The table lists the maximum atomic spin moment and band gap of 7 crystals that contain manganese, calculated with HSE06 in VASP. These calculations were performed on structures previously relaxed with PBE. The mean atomic mass in the table was obtained from the chemical formula and was not a result of the calculations.

| crystal | structure | max. spin moment of an atom (μB) | mean atomic mass (u) | band gap (eV) |
|---|---|---|---|---|
| CaMn2Sb2 | P-3m1 | 4.353 | 78.69 | 0.863 |
| HfMn2SnO6 | R3 | 4.559 | 50.31 | 3.321 |
| Mn3IrP | P-4m2 | 4.100 | 77.60 | 0.000 |
| MnClF | half-Heusler | 4.621 | 36.46 | 5.235 |
| MnH4BrClO2 | Cm | 4.600 | 22.92 | 4.602 |
| MnAs2O6 | P-31m | 4.633 | 33.42 | 2.701 |
| Mn3SnN | P-4m2 | 3.727 | 59.51 | 0.000 |

When the crystals were compared pairwise, the one with the larger band gap usually also had the larger maximum atomic spin moment. Compared with MnAs2O6, MnH4BrClO2 had a larger band gap (4.602 eV against 2.701 eV) but a smaller maximum atomic spin moment (4.600 μB against 4.633 μB), contrary to the trend. A mean maximum atomic spin moment of 4.597 μB was found for the 3 crystals that contain oxygen, against 4.200 μB for the others.